**Table of density, formation energy and mean nearest-neighbour distance for crystals that contain germanium**

This table contains 11 crystals that contain germanium. Their density, formation energy and mean nearest-neighbour distance were not taken from experiment but calculated with PBE+D3(BJ) in Quantum ESPRESSO. Unlike the other columns, the mean atomic mass is determined by the composition alone and does not come from the calculations.

```
crystal            density (g/cm³)  mean atomic mass (u)  formation energy (eV/atom)  mean nearest-neighbour distance (Å)
CaGe2Sn2 (P-3m1)             5.481                 84.55                     -0.2584                               2.8579
GeTe2 (P4_2/nmc)             5.894                109.28                      0.0486                               2.6714
CaSi2Ge2 (P-3m1)             3.894                 48.30                     -0.1505                               2.5838
GeSn2Pb (Pmm2)               6.332                129.31                      0.1594                               2.7595
GeO2 (rutile)                6.037                 34.88                     -1.6957                               1.8946
CdGeBr6 (R3)                 4.682                 83.06                     -0.8324                               2.5490
CdAu2GeO4 (P-3m1)            9.876                 80.37                     -0.4370                               2.1923
BaGeCO (P3m1)                5.584                 59.49                     -0.5733                               2.0941
Al2GePbO6 (P-3m1)            6.013                 42.98                     -1.9102                               1.9061
CaGeF4 (P4/nmm)              3.775                 31.45                     -2.9503                               2.1367
GeO2 (P-3m1)                 5.139                 34.88                     -1.5537                               1.9346
```

Of all entries, CaGe2Sn2 has the largest mean nearest-neighbour distance, at 2.8579 Å, and GeO2 (rutile) the smallest, at 1.8946 Å. The formation energy and the mean nearest-neighbour distance largely increase together: the larger the mean nearest-neighbour distance, the higher the formation energy in most cases. One deviation is found for CaGe2Sn2 and GeTe2. The mean nearest-neighbour distance is 2.8579 Å for CaGe2Sn2 and 2.6714 Å for GeTe2, while the formation energy is -0.2584 eV/atom and 0.0486 eV/atom, so the formation energy of CaGe2Sn2 is lower despite its larger mean nearest-neighbour distance. Another exception is given by CaGeF4 and GeO2 (rutile). Although the mean nearest-neighbour distance of CaGeF4 is larger than that of GeO2 (rutile) (2.1367 Å against 1.8946 Å), the formation energy of CaGeF4 is lower (-2.9503 eV/atom against -1.6957 eV/atom). Calculations like these leave open whether all of the crystals can be made, and some of them exist only on paper.